# Work function, mean nearest-neighbour distance, surface energy and density of states near the Fermi level of films with (010) faces that contain silicon from calculation

Calculations with r2SCAN in the unnamed plane-wave code supply the work function, mean nearest-neighbour distance, surface energy and density of states near the Fermi level of the 13 films with (010) faces that contain silicon gathered in the following table.

| crystal | crystal structure | film | work function (eV) | mean nearest-neighbour distance (Å) | surface energy (J/m²) | DOS within 0.2 eV of the Fermi level (states/eV per atom) |
|---|---|---|---|---|---|---|
| Si7C(010) | Cm | 9.1 Å | 5.0 | 2.099 | 1.340 | 0.226 |
| NiIrSi2(010) | Pmc2_1 | 17.9 Å | 4.7 | 2.313 | 2.857 | 0.288 |
| Ni2SiGe(010) | Pmc2_1 | 5.7 Å | 4.4 | 2.255 | 2.134 | 0.601 |
| Ni2Pd4Si3(010) | Amm2 | 15.9 Å | 4.7 | 2.349 | 1.975 | 0.254 |
| Sc2Pt3Si2(010) | Pbam | 13.0 Å | 3.6 | 2.533 | 1.945 | 0.383 |
| ZrPtSi2(010) | Pmn2_1 | 11.5 Å | 3.7 | 2.500 | 1.857 | 0.363 |
| Pd5PtSi3(010) | Amm2 | 5.6 Å | 4.7 | 2.377 | 1.594 | 0.275 |
| CoNiSiGe(010) | Pmn2_1 | 10.5 Å | 4.7 | 2.293 | 2.314 | 0.655 |
| TiSi(010) | Pnma | 5.5 Å | 4.1 | 2.440 | 1.987 | 0.481 |
| ZrTiSi2(010) | Pmn2_1 | 6.8 Å | 2.6 | 2.491 | 2.499 | 0.463 |
| ZrTiSi4(010) | Amm2 | 5.4 Å | 4.4 | 2.502 | 2.124 | 0.747 |
| ScNbSi2(010) | Pmc2_1 | 10.4 Å | 3.7 | 2.523 | 2.028 | 0.654 |
| CoNiSi2(010) | Pmc2_1 | 11.5 Å | 4.2 | 2.234 | 3.259 | 0.405 |

Broadly, the work function and the mean nearest-neighbour distance move in opposite directions, with some exceptions. Against this tendency, Pd5PtSi3(010) has a larger work function than CoNiSi2(010) (4.7 eV against 4.2 eV) but a larger mean nearest-neighbour distance (2.377 Å against 2.234 Å). Another counterexample involves Ni2Pd4Si3(010) and Ni2SiGe(010). The work function of Ni2Pd4Si3(010) is larger, at 4.7 eV against 4.4 eV for Ni2SiGe(010), whereas its mean nearest-neighbour distance, 2.349 Å, is larger than that of Ni2SiGe(010), 2.255 Å.